The table lists the ionisation energy, band gap, electron affinity and surface energy of 8 films that contain mercury, calculated with PBEsol in SIESTA.

| crystal | crystal structure | film | ionisation energy (eV) | band gap (eV) | electron affinity (eV) | surface energy (J/m²) |
|---|---|---|---|---|---|---|
| HgZnTe2(11-20) | P3m1 | 4.5 Å | 5.5 | 2.53 | 2.970 | 0.27 |
| MgZn2HgS4(11-20) | P3m1 | 7.8 Å | 6.0 | 2.27 | 3.696 | 0.48 |
| Mg2ZnHgSe4(010) | Cm | 6.3 Å | 5.8 | 2.23 | 3.576 | 0.44 |
| CdHgS2(11-20) | R3m | 4.1 Å | 5.6 | 1.91 | 3.724 | 0.36 |
| CdHg4S5(11-20) | R3m | 6.2 Å | 5.4 | 1.38 | 4.014 | 0.42 |
| Hg5Te3Se2(11-20) | R3m | 9.0 Å | 5.1 | 0.87 | 4.279 | 0.22 |
| HgTe(110) | zinc blende | 14.0 Å | 4.8 | 0.61 | 4.203 | 0.29 |
| HgS(110) | zinc blende | 16.6 Å | 5.4 | 0.47 | 4.960 | 0.33 |

In general, where the electron affinity is larger, the band gap is smaller. One exception is MgZn2HgS4(11-20) compared with Mg2ZnHgSe4(010). Its electron affinity is larger (3.696 eV against 3.576 eV), while its band gap is larger (2.27 eV against 2.23 eV). The mean electron affinity is 3.414 eV over the 3 crystals that contain zinc and 4.236 eV over the others. HgS(110) has the largest electron affinity in the table, at 4.960 eV, and HgZnTe2(11-20) the smallest, at 2.970 eV.